The table summarizes PBE+D3(BJ) results from VASP for the mean nearest-neighbour distance and degree of spin polarisation near the Fermi level of 6 crystals of four elements.

```
crystal,structure,mean nearest-neighbour distance (Å),degree of spin polarisation (%)
NbReTe2Se2,P3m1,2.6176,4.06
LaCeTeI2,R3m,3.1631,67.14
HfVSe3S,Pm,2.4799,71.15
Sr2FeBr2O2,I4/mmm,2.4625,72.50
VSeBrCl,Imm2,2.4259,88.90
V2AsPS6,Cm,2.2265,99.85
```

The mean nearest-neighbour distance spans from 2.2265 Å for V2AsPS6 up to 3.1631 Å for LaCeTeI2. The degree of spin polarisation near the Fermi level and the mean nearest-neighbour distance tend to run counter to each other, with a higher degree of spin polarisation near the Fermi level generally accompanied by a smaller mean nearest-neighbour distance. LaCeTeI2 does not fit this tendency: its degree of spin polarisation near the Fermi level is higher than that of NbReTe2Se2 (67.14 % against 4.06 %), yet its mean nearest-neighbour distance is larger (3.1631 Å against 2.6176 Å).